VASP 6.6.1 was used with PBEsol to calculate the maximum gap near the Fermi level and defect formation energy of the 12 point defects in crystals that contain selenium tabulated below.

```
crystal      crystal structure                                                                defect  max. gap near the Fermi level (eV)  defect formation energy (eV)
Pb6Te2Se3S                  Pm                      S-on-Pb antisite (site 2 of 6), cell of 24 atoms                               0.372                         2.072
Cd2TeSe                  P-4m2                                          Se vacancy, cell of 31 atoms                               1.094                         2.754
As2Se3                       –                     Se vacancy (site 1 of 2), sheet, cell of 29 atoms                               1.364                         0.697
CdPbSe2                   R-3m                                          Pb vacancy, cell of 27 atoms                               0.744                         1.798
ZnCd4Te4Se                 R3m                            Te vacancy (site 1 of 4), cell of 29 atoms                               0.563                         2.455
WMo2Se6                      –              Se-on-Mo antisite (site 1 of 2), sheet, cell of 27 atoms                               0.598                         5.243
W2SnSe2S4                    –              Sn-on-Se antisite (8-fold site), sheet, cell of 27 atoms                               0.224                         1.915
BeSe                  wurtzite  Se vacancy, −3% biaxial strain in the (0001) plane, cell of 35 atoms                               2.292                         4.365
Zn3Cd2Se2S3                R3m                             S vacancy (site 2 of 3), cell of 29 atoms                               1.371                         3.145
YHSe                     P-6m2                                          Se vacancy, cell of 23 atoms                               0.604                         4.198
BiSbSe3                      –                                   Bi vacancy, sheet, cell of 34 atoms                               0.692                         2.966
Cs2Se                     Pnma                            Cs vacancy (3-fold site), cell of 23 atoms                               2.057                         2.376
```

The values of maximum gap near the Fermi level span from 0.224 eV (the Sn-on-Se antisite in W2SnSe2S4) up to 2.292 eV (the Se vacancy in BeSe). Sorting by maximum gap near the Fermi level does not bring the values of defect formation energy into any recognisable order. The Se vacancy in As2Se3 (1.364 eV) and the S vacancy in Zn3Cd2Se2S3 (1.371 eV) are almost matched in maximum gap near the Fermi level, yet their defect formation energy differs noticeably, at 0.697 eV and 3.145 eV respectively. All defects are neutral, and their energies refer to atoms exchanged with the pure elements.